# Properties of crystals of space group P4mm: Fermi velocities

Listed here are 8 crystals of space group P4mm with their Fermi velocities. The values were calculated with PBE+D3(BJ), using GPAW. The mean atomic mass is not a calculated result but follows directly from the formula.

```
crystal  mean Fermi velocity (×10⁵ m/s)  mean atomic mass (u)
Ni2TeSe                             3.7                    81
AuSbS2                              9.7                    96
Cu2TeS                              4.6                    72
AuSbSe2                             9.5                   119
Fe2AsCl                             3.1                    56
CuSbSe2                             9.2                    86
MgCuO2                              6.5                    30
Fe2PBr                              2.6                    56
```

- At one end of the range stands AuSbS2, with a Fermi velocity of 9.7 ×10⁵ m/s. At the other stands Fe2PBr, with 2.6 ×10⁵ m/s.
- Crystals with a higher mean atomic mass tend to have a higher Fermi velocity as well, although the relation is not strict.
- One exception is Ni2TeSe: its mean atomic mass of 81 u is higher than the 30 u of MgCuO2, but its Fermi velocity, 3.7 ×10⁵ m/s, is lower than that of MgCuO2, 6.5 ×10⁵ m/s.
- The 3 crystals that contain antimony have a mean Fermi velocity of 9.5 ×10⁵ m/s, against 4.1 ×10⁵ m/s for the others.